### Results for crystals that contain silicon: density and volume per atom

Using the chgnet package at the CHGNet 0.3.0+D3(BJ) level, the density and volume per atom were computed for 11 crystals that contain silicon, and the table below reports them. While the other values are calculated, the mean atomic mass is simply obtained from the chemical formula.

```
crystal	structure	density (g/cm³)	volume per atom (Å³)	mean atomic mass (u)
SiO2	Pbcn	4.31	7.715	20
SiO2	C2/c	2.35	14.178	20
HfSi2SnO8	Pm	6.62	10.055	40
SiO2	P3_221	2.62	12.697	20
SiGe3O8	P2/m	5.67	9.130	31
Zr2SiGeO8	P3	2.36	24.110	34
HfSiSe	P4/nmm	8.32	19.000	95
SiO2	Fd-3m	1.94	17.175	20
SnSiO4	Cmmm	5.84	9.984	35
RhSi	P2_13	8.52	12.771	65
Zn2SiSnO6	R3	6.18	10.040	37
```

Across the table, crystals with a higher mean atomic mass mostly have a higher density as well, although the link is not strict. The comparison between Zr2SiGeO8 and SiO2 (Pbcn) departs from this pattern, since Zr2SiGeO8 has the higher mean atomic mass, 34 u against 20 u, while its density is lower, 2.36 g/cm³ against 4.31 g/cm³. Density is the mean atomic mass divided by the volume per atom, so a crystal with heavier atoms can still be less dense if each atom has enough room. This is the case for Zr2SiGeO8: its volume per atom is 24.110 Å³, while that of SiO2 (Pbcn) is 7.715 Å³. These calculations leave open whether all the crystals can be made, since some of them have so far existed only on paper.